### Minimum direct gap and volume per atom in a set of crystals that contain germanium

The table lists the minimum direct gap and volume per atom of 15 crystals that contain germanium. All values were calculated with PBE in Quantum ESPRESSO 7.5.

| crystal | structure | minimum direct gap (eV) | volume per atom (Å³) |
|---|---|---|---|
| Si5GeN8 | I-4 | 3.67 | 10.062 |
| Hf2SiGeO8 | I-4 | 4.66 | 10.216 |
| ZrGeO4 | P4/nbm | 3.55 | 10.592 |
| Hf3GeO8 | Amm2 | 2.49 | 11.163 |
| Si4GePbN8 | I-4 | 1.89 | 11.212 |
| HfGeO4 | I4_1md | 1.81 | 11.346 |
| ZrHfSiGeO8 | I-4m2 | 4.73 | 11.578 |
| GeC | wurtzite | 2.77 | 12.199 |
| NaGe2N3 | Cmc2_1 | 2.47 | 12.614 |
| TiNiGe | half-Heusler | 1.38 | 15.162 |
| SiGeO4 | Cc | 4.33 | 16.071 |
| Zr2NiPtGe2 | P-4m2 | 0.71 | 18.474 |
| Si5Ge | P3m1 | 1.34 | 20.925 |
| Ba3GeS4 | Pm-3m | 1.39 | 30.597 |
| Ca2Ge | antifluorite | 0.58 | 31.150 |

Among these crystals, the volume per atom is largest for Ca2Ge (31.150 Å³). It is smallest for Si5GeN8 (10.062 Å³). Where the volume per atom is larger, the minimum direct gap is usually smaller. SiGeO4 and Si4GePbN8 form an exception. SiGeO4 has the larger volume per atom of the two, with 16.071 Å³ against 11.212 Å³. Its minimum direct gap, however, is larger, with 4.33 eV against 1.89 eV. Of the crystals in the table, 6 contain oxygen. For these, the volume per atom averages 11.828 Å³. For the rest, it averages 18.044 Å³.